Calculated values of defect formation energy and maximum shift of a host atom, point defects in crystals that contain barium

Values of defect formation energy and maximum shift of a host atom were calculated for 11 point defects in crystals that contain barium using r2SCAN in the unnamed code and are tabulated here.

| crystal | crystal structure | defect | defect formation energy (eV) | max. shift of a host atom (Å) |
|---|---|---|---|---|
| Ba2LaNbO6 | I4/m | O vacancy (4-fold site), cell of 39 atoms | 6.62 | 0.3 |
| BaSrTi2O6 | R3m | O vacancy (5-fold site), cell of 39 atoms | 5.77 | 0.2 |
| BaSi2 | P4_332 | K interstitial, cell of 25 atoms | 4.63 | 0.6 |
| BaAgBi | P6_3/mmc | Ba vacancy, cell of 23 atoms | 4.14 | 0.1 |
| BaAu5 | P6/mmm | C interstitial, cell of 37 atoms | 3.61 | 0.4 |
| BaSc4Si3 | P4/mmm | Sc vacancy, cell of 31 atoms | 1.96 | 0.3 |
| Ba2CuHgS4 | P4/mmm | Hg-on-S antisite (5-fold site), cell of 32 atoms | 1.92 | 1.6 |
| BaSrCd4P4 | C2/m | Ba interstitial, cell of 31 atoms | 1.42 | 3.6 |
| BaSr3 | Fm-3m | Ba interstitial, cell of 33 atoms | 1.32 | 1.6 |
| Ba2Sr7 | P-3m1 | Ba interstitial, cell of 37 atoms | 1.31 | 1.6 |
| Ba2TiPbO6 | P4mm | Ti interstitial, cell of 31 atoms | -1.73 | 2.9 |

Of the crystals in the table, the Ba interstitial in BaSrCd4P4 has the largest maximum shift of a host atom, at 3.6 Å, and the Ba vacancy in BaAgBi has the smallest maximum shift of a host atom, at 0.1 Å. The maximum shift of a host atom mostly decreases as the defect formation energy increases, with some exceptions. The O vacancy in Ba2LaNbO6 is an exception to this: its defect formation energy is higher than that of the Ba vacancy in BaAgBi (6.62 eV against 4.14 eV), yet its maximum shift of a host atom is larger (0.3 Å against 0.1 Å). Defect energies are given for neutral defects, with atoms exchanged with the pure elements.